**Values of densities of states near the Fermi level for crystals of space group F-43m**

Calculated densities of states near the Fermi level are given here for 10 crystals of space group F-43m. The method is PBE, and the program is Elk. Mean atomic masses come from the chemical formula alone.

| crystal | mean atomic mass (u) | DOS within 0.2 eV of the Fermi level (states/eV per atom) |
|---|---|---|
| Sc2AlAg | 56.2 | 1.43 |
| TiTaCuRu | 98.4 | 0.80 |
| LaLuCrGa6 | 87.1 | 0.45 |
| AlCd2Ag | 89.9 | 0.40 |
| Zn2AlAg | 66.4 | 0.39 |
| Li2AlAg | 37.2 | 0.33 |
| InCu2Ag | 87.4 | 0.28 |
| AlCu2Ag | 65.5 | 0.28 |
| Cu2AgPb | 110.5 | 0.25 |
| Cu2AgSn | 88.4 | 0.22 |

The density of states near the Fermi level does not follow the mean atomic mass in any clear way here. At 1.43 states/eV per atom, Sc2AlAg has the highest density of states near the Fermi level in the table. At the other end stands Cu2AgSn, with 0.22 states/eV per atom.